The table lists the electron affinity, ionisation energy and band gap of 11 films that contain sulfur, calculated with PBE0@PBE in GPAW 26.7.0. Structure relaxation had been done beforehand with r2SCAN.

| crystal | crystal structure | film | electron affinity (eV) | ionisation energy (eV) | band gap (eV) |
|---|---|---|---|---|---|
| KHgS(001) | C2/m | 21.3 Å | 1.5 | 3.848 | 2.4 |
| LaSO(110) | Cmce | 8.1 Å | 1.0 | 4.750 | 3.7 |
| Pb2SeS(100) | Pmn2_1 | 8.6 Å | 2.9 | 5.310 | 2.4 |
| KSbS2(001) | C2/c | 8.8 Å | 2.6 | 5.442 | 2.8 |
| La2SO2(10-11) | P-3m1 | 6.2 Å | 0.7 | 5.840 | 5.1 |
| PbSbS2Br(100) | C2/m | 20.5 Å | 3.7 | 5.855 | 2.1 |
| Ga2SeS(100) | Pmn2_1 | 9.3 Å | 3.5 | 5.997 | 2.5 |
| BiSI(010) | Pnma | 6.3 Å | 3.5 | 6.553 | 3.1 |
| Mg3Se2S(11-20) | P3m1 | 6.2 Å | 2.6 | 6.979 | 4.4 |
| AgGaS2(110) | I-42d | 18.0 Å | 3.8 | 7.107 | 3.3 |
| HfSnS4(110) | Imma | 10.4 Å | 4.5 | 7.225 | 2.7 |

The highest ionisation energy belongs to HfSnS4(110) with 7.225 eV, the lowest ionisation energy to KHgS(001) with 3.848 eV. For most crystals, the higher the ionisation energy, the larger the electron affinity. Mg3Se2S(11-20) and PbSbS2Br(100) go against this. Mg3Se2S(11-20) has the higher ionisation energy (6.979 eV against 5.855 eV), yet its electron affinity, 2.6 eV, is smaller than that of PbSbS2Br(100), 3.7 eV. A further case is La2SO2(10-11) against KHgS(001). Although La2SO2(10-11) has the higher ionisation energy (5.840 eV versus 3.848 eV), its electron affinity is smaller, at 0.7 eV compared with 1.5 eV for KHgS(001). For La2SO2(10-11) the ionisation energy is 5.840 eV, for PbSbS2Br(100) it is 5.855 eV, almost the same. The electron affinity, by contrast, is 0.7 eV for La2SO2(10-11) and 3.7 eV for PbSbS2Br(100).